Calculated lattice parameter a and density of states near the Fermi level are tabulated for 9 crystals of space group P4/nmm that contain oxygen. Calculations were done with rev-vdW-DF2 in VASP. The mean atomic mass is not a calculated result. It follows from the formula.

```
crystal  mean atomic mass (u)   a (Å)  DOS within 0.2 eV of the Fermi level (states/eV per atom)
CuPbO2                   75.7  3.8620                                                       0.26
FeCuTeO                  65.7  3.8789                                                       0.90
NiO                      37.3  3.7194                                                       0.83
ZnCdO2                   52.4  4.0951                                                       0.18
FeCuSO                   41.9  3.8348                                                       1.12
CuGeO2                   42.0  3.7416                                                       0.27
CuO                      39.8  3.8395                                                       0.49
CdCuO2                   52.0  3.9720                                                       0.31
ZnGeO2                   42.5  3.7978                                                       0.14
```

A tendency is seen: as the lattice parameter a rises, the mean atomic mass mostly rises with it. Against this trend, the mean atomic mass of ZnCdO2 (52.4 u) is lower than that of CuPbO2 (75.7 u), even though the lattice parameter a of ZnCdO2 (4.0951 Å) is larger than that of CuPbO2 (3.8620 Å). ZnCdO2 has the largest lattice parameter a in the table, at 4.0951 Å. NiO has the smallest, at 3.7194 Å.